Calculated mean nearest-neighbour distance and in-plane Young's modulus for single layers

The table below lists the mean nearest-neighbour distance and in-plane Young's modulus of 9 single layers, all calculated with revPBE in GPAW 26.7.0.

\begin{tabular}{lrr}
\hline
crystal & mean nearest-neighbour distance (Å) & in-plane Young's modulus (N/m) \\
\hline
TiTe2 & 2.795 & 40 \\
TiS2 & 2.444 & 71 \\
MoSeS & 2.468 & 109 \\
WSeS & 2.474 & 123 \\
WSe2 & 2.557 & 112 \\
WS2 & 2.428 & 135 \\
NbTe2 & 2.825 & 54 \\
WO2 & 2.059 & 229 \\
WTe2 & 2.746 & 83 \\
\hline
\end{tabular}

As a general pattern, the in-plane Young's modulus tends to be lower where the mean nearest-neighbour distance is larger. Some crystals may not follow it. Not every pair follows it. Compare WSe2 and TiS2: the mean nearest-neighbour distance of WSe2 is 2.557 Å, that of TiS2 is 2.444 Å, but for the in-plane Young's modulus we find 112 N/m for WSe2 and 71 N/m for TiS2, so the in-plane Young's modulus of WSe2 is higher. Looking down the column, NbTe2 has the largest mean nearest-neighbour distance in the table (2.825 Å), while WO2 has the smallest (2.059 Å).